This table collects calculated band gaps for 10 crystals of space group I4_1/amd. The calculations were carried out in GPAW 26.7.0 with RPBE. The geometries come from an earlier relaxation with PBEsol. Unlike the other columns, the mean atomic mass comes straight from the formula rather than from the calculations.

```
crystal  band gap (eV)  mean atomic mass (u)
HfO2             4.546                  70.2
MgWO4            4.418                  45.4
GeO2             2.457                  34.9
MgZnO2           2.033                  30.4
YGaN2            1.692                  46.7
YAlN2            1.208                  36.0
ScAlN2           1.006                  25.0
Si2Sn            0.152                  58.3
Li2ZnO4          0.000                  20.5
NbS2             0.000                  52.3
```

Averaged over the 5 crystals that contain oxygen, the band gap is 2.691 eV, compared with 0.812 eV for the rest. Knowing the mean atomic mass of a crystal in this table does not say much about its band gap.

The band gaps here come from RPBE, which usually underestimates them compared with measurement.